Young's modulus, Debye temperature and elastic constant C44 for crystals of space group P4/mmm, as calculated

The following table holds 12 crystals of space group P4/mmm. For each of them the Young's modulus, Debye temperature and elastic constant C44 were calculated with EAM, and the program used was LAMMPS 22 Jul 2025.

```
crystal,Young's modulus (GPa),elastic Debye temperature (K),C44 (GPa)
Zr2TiAl,62,254.84,39.1
ZrAg5,71,209.07,51.7
Al5Co,89,417.28,38.7
CuAg,125,298.04,57.5
FePt2Mo,135,243.53,70.0
FeNi2Pd,140,340.62,82.0
Fe2CoNi4Pd,153,369.41,96.4
NiPt,157,266.96,87.5
Co2NiPt,159,310.38,91.1
NiCu,191,426.16,107.2
FePdPt2,203,295.31,100.4
TiTaMo6,275,420.16,106.0
```

As a rule of thumb, a higher elastic constant C44 goes with a higher Young's modulus in this table, with some exceptions. One exception: Zr2TiAl has a higher elastic constant C44 than Al5Co (39.1 GPa against 38.7 GPa), while its Young's modulus is lower (62 GPa against 89 GPa). The 5 crystals that contain nickel have a mean elastic constant C44 of 92.8 GPa, the others one of 66.2 GPa.